# Crystals that contain zinc: effective hole mass, bulk modulus and Young's modulus

Here we compare 13 crystals that contain zinc. We calculate their effective hole mass, bulk modulus and Young's modulus with PBEsol+D3, using SIESTA.

```
crystal                hole mass (mₑ)  bulk modulus (GPa)  Young's modulus (GPa)
Zn2TeSe (P3m1)                   0.22                  58                  57.15
ZnSiN2 (R3m)                     0.62                 189                 216.35
ZnTe (wurtzite)                  0.22                  59                  57.41
ZnGeBr6 (R3)                     1.05                  22                  32.08
Zn4TeS3 (P3m1)                   0.28                  78                  70.33
MgZnSe2 (R3m)                    0.33                  59                  48.87
ZnS (zinc blende)                0.36                  99                 103.42
ZnCdSe2 (P3m1)                   0.24                  63                  46.02
Zn4TeSe3 (P-43m)                 0.22                  69                  60.51
Zn2TeSe (Pmn2_1)                 0.24                  58                  54.34
MgZnSe2 (P3m1)                   0.36                  63                  41.46
LiZnAs (half-Heusler)            0.13                  62                 106.69
ZnCdTe2 (P3m1)                   0.21                  52                  44.22
```

On the whole, the crystals with the higher Young's modulus also have the higher bulk modulus. Compare Zn2TeSe (P3m1) and MgZnSe2 (P3m1). The Young's modulus of Zn2TeSe (P3m1) is higher, 57.15 GPa against 41.46 GPa, but its bulk modulus is lower: 58 GPa against 63 GPa.